## Calculated longitudinal speed of sound, Debye temperature and shear modulus for crystals of three elements

What follows is a table of longitudinal speed of sound, Debye temperature and shear modulus for 10 crystals of three elements, computed with PET-OMat-S in UPET. The mean atomic mass column did not need any calculation, since it comes straight from the chemical formula.

| crystal | longitudinal speed of sound (km/s) | mean atomic mass (u) | elastic Debye temperature (K) | shear modulus (GPa) |
|---|---|---|---|---|
| Sc7AlN8 (P2/m) | 9.639 | 28.36 | 865 | 146 |
| Mg6SiGe2 (Immm) | 6.437 | 35.46 | 460 | 41 |
| MnFe3B2 (Fmm2) | 6.569 | 40.68 | 646 | 126 |
| NiPd3Si8 (Pm-3m) | 5.167 | 50.22 | 196 | 11 |
| MnFe2Co (P4mm) | 5.534 | 56.39 | 485 | 90 |
| BePbS2 (P4/mmm) | 4.371 | 70.08 | 293 | 33 |
| TaNbN2 (Pmm2) | 7.415 | 75.47 | 652 | 220 |
| Sc2Sn2Se5 (Cm) | 3.741 | 80.24 | 232 | 22 |
| NbWMo2 (Imm2) | 5.627 | 117.16 | 378 | 98 |
| AuPtSn2 (P-3m1) | 3.177 | 157.37 | 161 | 21 |

On the whole, the longitudinal speed of sound goes up with the Debye temperature: where the Debye temperature is higher, the longitudinal speed of sound is mostly higher too. Compare MnFe2Co with Mg6SiGe2: the Debye temperature is 485 K for MnFe2Co and 460 K for Mg6SiGe2, so MnFe2Co has the higher Debye temperature. Even so, its longitudinal speed of sound of 5.534 km/s is lower than the 6.437 km/s of Mg6SiGe2. The longitudinal speed of sound is highest for Sc7AlN8 (9.639 km/s) and lowest for AuPtSn2 (3.177 km/s).